### Computed ionisation energy and minimum direct gap in films that contain silicon

This table holds 9 films that contain silicon. The ionisation energy and minimum direct gap shown for each were calculated with LAK in VASP. The crystal structures come from an earlier relaxation with r2SCAN.

```
crystal         crystal structure              film  ionisation energy (eV)  minimum direct gap (eV)
BeSiAs2(110)                I-42d             3.8 Å                    5.88                     1.77
SnSiO4(010)                  Cmmm            16.1 Å                    7.43                     2.43
Si2Ge3Sn(010)                Imm2  18.2 Å, H-capped                    4.28                     0.98
Si5Ge(100)                   Imm2   7.8 Å, H-capped                    4.95                     1.78
BSi2As(110)                 I-42d             3.6 Å                    4.90                     0.77
Si3Sn(100)                   C2/m   9.9 Å, H-capped                    4.90                     1.54
SiO2(0001)                 P3_221            10.9 Å                    8.72                     4.47
MgSiN2(010)                Pna2_1            16.2 Å                    5.71                     3.81
SrGaSiH(11-20)               P3m1             8.3 Å                    4.08                     0.99
```

No crystal in the table has an ionisation energy above that of SiO2(0001) (8.72 eV) or below that of SrGaSiH(11-20) (4.08 eV). As a rule, where the minimum direct gap is larger, the ionisation energy is higher too. Not every pair fits. The ionisation energy of SrGaSiH(11-20) is lower than that of BSi2As(110) (4.08 eV against 4.90 eV), although the minimum direct gap of SrGaSiH(11-20) is larger (0.99 eV against 0.77 eV).